Below are 12 crystals that contain gallium. The elastic constant C13, band gap and elastic constant C44 shown for them are PBE results from SIESTA.

| crystal | structure | C13 (GPa) | band gap (eV) | C44 (GPa) |
|---|---|---|---|---|
| ScGaN2 | P4/mmm | 127.5 | 0.000 | 152.59 |
| YGaN2 | P-6m2 | 72.5 | 0.000 | 83.30 |
| GaN | R-3m | 29.8 | 0.887 | 58.24 |
| GaP | R-3m | 24.1 | 0.878 | 41.40 |
| ZnGa2Pt | P-3m1 | 67.0 | 0.000 | 34.88 |
| AlGa2SbP2 | P3m1 | 29.2 | 0.000 | 33.12 |
| Ga2HgS4 | I-4 | 29.6 | 1.702 | 29.87 |
| GaInAsN | R3m | 40.3 | 0.000 | 29.14 |
| Ga2HgSe4 | I-4 | 27.1 | 0.988 | 23.45 |
| GaInCdSe4 | I-4 | 24.6 | 1.096 | 23.18 |
| Ga2HgTe4 | I-4 | 21.1 | 0.736 | 21.68 |
| Li5GaTeN2 | P4/mmm | 22.0 | 0.471 | 13.43 |

Put the elastic constant C44 next to the elastic constant C13. Where the elastic constant C44 is higher, the elastic constant C13 is mostly higher as well. Not every pair follows this. For GaP, the elastic constant C44 is 41.40 GPa, above the 29.14 GPa of GaInAsN. But the elastic constant C13 of GaP is 24.1 GPa, which is lower than the 40.3 GPa of GaInAsN.

GaN and ZnGa2Pt are another case. Compare the elastic constant C44 first: 58.24 GPa for GaN and 34.88 GPa for ZnGa2Pt. So GaN has the higher elastic constant C44. Now the elastic constant C13: 29.8 GPa for GaN and 67.0 GPa for ZnGa2Pt. So the elastic constant C13 of GaN is lower, which goes against the tendency. ScGaN2 has the highest elastic constant C13 here, 127.5 GPa. Ga2HgTe4 has the lowest, 21.1 GPa.

One caveat: these calculations say nothing about whether each crystal can be made. Some are only known on paper.